This table covers 10 crystals that contain hafnium. It shows the degree of spin polarisation near the Fermi level and density of states near the Fermi level of each. The values were computed with LAK, using VASP. Before these calculations, the structures had been relaxed with PBE.

```
crystal	structure	degree of spin polarisation (%)	DOS within 0.2 eV of the Fermi level (states/eV per atom)
HfNbCrN3	I4mm	0.92	0.327
HfTiCrN3	P3m1	8.58	0.323
HfV2WSi4	Pm	15.97	0.525
Zr2HfCrN4	P4mm	16.04	0.291
Zr2HfVN4	P4mm	17.87	0.279
HfNbFe4	F-43m	21.19	0.683
BaHfTi2O6	P4/mmm	31.59	0.438
HfCrN2	P4/mmm	38.39	0.311
HfVO4	I-4m2	100.00	0.612
Sr2HfRuO6	C2/m	100.00	0.282
```

The degree of spin polarisation near the Fermi level does not follow the density of states near the Fermi level in any clear way here. The density of states near the Fermi level hardly differs between Zr2HfVN4 and Sr2HfRuO6. It is 0.279 states/eV per atom and 0.282 states/eV per atom. The degree of spin polarisation near the Fermi level is clearly different, at 17.87 % and 100.00 %.